# Calculated reflectance at 589 nm, extinction coefficient at 589 nm and formation energy of crystals that contain silver

Listed below are the reflectance at 589 nm, extinction coefficient at 589 nm and formation energy of 6 crystals that contain silver, as calculated with HSE06 using VASP 6.6.1.

| crystal | reflectance at 589 nm (%) | extinction coefficient at 589 nm | formation energy (eV/atom) |
|---|---|---|---|
| ScAg2AsS4 (P2/m) | 41 | 0.61 | -0.70 |
| ScAg2SbS4 (P2/m) | 39 | 0.42 | -0.76 |
| CaAg2S2 (P-3m1) | 20 | 0.18 | -0.99 |
| ScAg2BiS4 (P2/m) | 31 | 0.00 | -0.80 |
| ScInAg2S4 (P2/m) | 19 | 0.00 | -0.93 |
| VAgO3 (R-3) | 18 | 0.00 | -1.72 |

Along the series ScAg2AsS4 0.61, ScAg2SbS4 0.42, ScAg2BiS4 0.00, in which one element is replaced by the one below it in the same group, the extinction coefficient at 589 nm decreases at each step. Where the reflectance at 589 nm is higher, the extinction coefficient at 589 nm is mostly higher too. This trend is not followed by ScAg2BiS4 and CaAg2S2. For ScAg2BiS4, the reflectance at 589 nm is 31 % and the extinction coefficient at 589 nm is 0.00, while for CaAg2S2 they are 20 % and 0.18. Thus the reflectance at 589 nm of ScAg2BiS4 is higher, but its extinction coefficient at 589 nm is lower.